**Ionisation energy and minimum direct gap of films with (11-20) faces from calculation**

Listed below are 8 films with (11-20) faces, each with its ionisation energy and minimum direct gap as calculated with PW91 in GPAW. The crystal structures had been relaxed with PBEsol before these calculations.

```
crystal           crystal structure    film  ionisation energy (eV)  minimum direct gap (eV)
TiSiC2(11-20)                  P3m1   6.5 Å                   4.290                    0.851
InAlSb2(11-20)                  R3m   9.0 Å                   4.786                    1.067
GeTe(11-20)                     R3m   6.2 Å                   4.796                    0.615
AlGaInSb3(11-20)               P3m1   4.4 Å                   4.963                    1.309
AlBN2(11-20)                   P3m1   7.1 Å                   5.006                    2.525
GaAlAs2(11-20)                  R3m  18.0 Å                   5.034                    1.129
Ga2PN(11-20)                   P3m1   3.5 Å                   5.513                    2.316
CdS(11-20)                 wurtzite  10.3 Å                   6.098                    1.763
```

Crystals with a larger minimum direct gap mostly have a higher ionisation energy as well. An exception appears with AlBN2(11-20) and CdS(11-20). Although AlBN2(11-20) has the larger minimum direct gap (2.525 eV against 1.763 eV), its ionisation energy of 5.006 eV is lower than the 6.098 eV of CdS(11-20).